**Surface energy and mean nearest-neighbour distance for a set of films that contain molybdenum**

Below are 10 films that contain molybdenum with their surface energy and mean nearest-neighbour distance. I computed every value in GPAW at the LDA level.

| crystal | crystal structure | film | surface energy (J/m²) | mean nearest-neighbour distance (Å) |
|---|---|---|---|---|
| WMoC2S2(010) | Cm | 5.6 Å | 0.11 | 1.8911 |
| MoP(10-10) | NiAs type | 11.0 Å | 1.81 | 2.3729 |
| TiMo(110) | C2/m | 3.9 Å | 2.57 | 2.3969 |
| MoSiGe(100) | Pmn2_1 | 6.7 Å | 2.34 | 2.4855 |
| NbMoAs2(100) | Imm2 | 8.3 Å | 2.33 | 2.5103 |
| MoSi2(001) | I4/mmm | 11.7 Å | 2.67 | 2.5275 |
| Nb2W2Mo(100) | C2/m | 6.5 Å | 3.27 | 2.5876 |
| WMo2(010) | Cmmm | 6.6 Å | 3.51 | 2.6333 |
| NbMo(110) | I4_1/amd | 9.0 Å | 2.90 | 2.6386 |
| WMo(100) | Cmmm | 10.9 Å | 4.09 | 2.6397 |

On the whole, a larger mean nearest-neighbour distance goes with a higher surface energy in this table. NbMoAs2(100) has a larger mean nearest-neighbour distance than TiMo(110) (2.5103 Å against 2.3969 Å), yet its surface energy is lower (2.33 J/m² against 2.57 J/m²). The mean nearest-neighbour distance ranges from 1.8911 Å for WMoC2S2(010) up to 2.6397 Å for WMo(100).